## Effective electron mass and band gap of crystals that contain nitrogen, calculated values

The table below lists the effective electron mass and band gap of 6 crystals that contain nitrogen. I calculated all values with LDA in Elk 10.4.9. I did not relax the structures again, as this had been done beforehand with r2SCAN.

| crystal | structure | electron mass (mₑ) | band gap (eV) |
|---|---|---|---|
| GaBN2 | P3m1 | 0.39 | 3.410 |
| ScAl3N4 | Pm-3m | 0.39 | 1.934 |
| Al3InN4 | Pm-3m | 0.35 | 1.868 |
| Th2SeN2 | I4/mmm | 0.31 | 1.706 |
| ScAlN2 | P4/mmm | 0.20 | 0.580 |
| YGaN2 | P-4m2 | 0.22 | 0.336 |

In most cases, the crystal with the larger band gap also has the larger effective electron mass. The tendency does not hold for ScAlN2 and YGaN2: although the band gap of ScAlN2 (0.580 eV) is larger than that of YGaN2 (0.336 eV), the effective electron mass of ScAlN2 (0.20 mₑ) is smaller than that of YGaN2 (0.22 mₑ). In this table GaBN2 has the largest band gap, 3.410 eV, and YGaN2 the smallest, 0.336 eV.